# Crystals of space group P4/mmm that contain ruthenium: density of states near the Fermi level and Fermi velocity

Values of density of states near the Fermi level and Fermi velocity for 9 crystals of space group P4/mmm that contain ruthenium follow. They were calculated with WC in SIESTA. Before these calculations, each structure was relaxed with PBEsol. Unlike the other columns, the mean atomic mass is taken from the formula.

| crystal | DOS within 0.2 eV of the Fermi level (states/eV per atom) | mean Fermi velocity (×10⁵ m/s) | mean atomic mass (u) |
|---|---|---|---|
| NiCu2Ru | 1.361 | 2.1 | 72 |
| Ti2CuRu | 0.944 | 2.7 | 65 |
| Co2NiRu | 1.379 | 2.8 | 69 |
| NiPt2Ru | 1.552 | 3.0 | 137 |
| Nb2CuRu | 0.789 | 3.3 | 88 |
| TiNbRu2 | 0.900 | 3.4 | 86 |
| Ta2RuW | 0.430 | 3.8 | 162 |
| Hf2NiRu | 0.698 | 4.1 | 129 |
| Al2CuRu | 0.295 | 6.7 | 55 |

On the whole, the Fermi velocity is lower where the density of states near the Fermi level is higher. The trend does not hold for NiPt2Ru and NiCu2Ru. NiPt2Ru has the higher density of states near the Fermi level, 1.552 states/eV per atom against 1.361 states/eV per atom, but its Fermi velocity is higher, 3.0 ×10⁵ m/s against 2.1 ×10⁵ m/s. At 6.7 ×10⁵ m/s, the Fermi velocity of Al2CuRu is the highest Fermi velocity in the table. At 2.1 ×10⁵ m/s, that of NiCu2Ru is the lowest Fermi velocity.